Results for density of states near the Fermi level, minimum optical phonon frequency and maximum zone-centre phonon frequency without LO shift of crystals that contain aluminium

Below, 9 crystals that contain aluminium are listed together with their density of states near the Fermi level, minimum optical phonon frequency and maximum zone-centre phonon frequency without LO shift, which were obtained from PBEsol calculations in Quantum ESPRESSO 7.5.

```
crystal      structure  DOS within 0.2 eV of the Fermi level (states/eV per atom)  min. optical phonon at Γ (cm⁻¹)  max. phonon at Γ, no LO shift (cm⁻¹)
HfAlPd    half-Heusler                                                      1.783                           169.17                                   247
TaAl3             Cmmm                                                      0.493                            60.96                                   353
HfAl3       Cu3Au type                                                      0.429                           199.60                                   320
LiAl2Ru        Heusler                                                      0.383                           230.32                                   455
Li2AlPt          F-43m                                                      0.338                           210.15                                   447
BaAl2C2          P-3m1                                                      0.298                            92.70                                   540
MgAlIr2        Heusler                                                      0.277                           150.32                                   367
AlPd             P2_13                                                      0.252                           131.45                                   345
Al3NiCu2         P-3m1                                                      0.199                           114.62                                   337
```

The density of states near the Fermi level does not follow the minimum optical phonon frequency in any clear way here. For HfAlPd a density of states near the Fermi level of 1.783 states/eV per atom was obtained, the highest in the set, and for Al3NiCu2 one of 0.199 states/eV per atom, the lowest.